Table of Poisson's ratio and Debye temperature for crystals that contain lithium

What follows is a table of Poisson's ratio and Debye temperature for 12 crystals that contain lithium, computed with PET-OMat-S in UPET. Keep in mind that calculations like these don't tell us whether all of these crystals can actually be made. Some of them exist only on paper.

| crystal | Poisson's ratio | elastic Debye temperature (K) |
|---|---|---|
| CsLiAu2S2 (C2/m) | 0.287 | 101.0 |
| LiMgBi (half-Heusler) | 0.282 | 200.6 |
| RbLiSe (P4/nmm) | 0.238 | 215.0 |
| Rb2Li2SeS (P2_1/m) | 0.228 | 238.7 |
| Li2NiP2O7 (Imma) | 0.243 | 377.0 |
| Li2FeO3 (Cmc2_1) | 0.347 | 411.7 |
| LiCo2O4 (spinel) | 0.303 | 540.5 |
| NaLiMgMn3O8 (R3m) | 0.275 | 547.6 |
| Li2MnAlO4 (Pmn2_1) | 0.277 | 557.5 |
| Li2ScGaO4 (C2/m) | 0.279 | 568.1 |
| Na3LiGe8N12 (Cm) | 0.247 | 589.3 |
| Li7VO6 (R3) | 0.257 | 729.9 |

Li2FeO3 has the highest Poisson's ratio in the table, at 0.347. The lowest Poisson's ratio belongs to Rb2Li2SeS, at 0.228. In this table the Debye temperature and the Poisson's ratio show no clear relation to each other.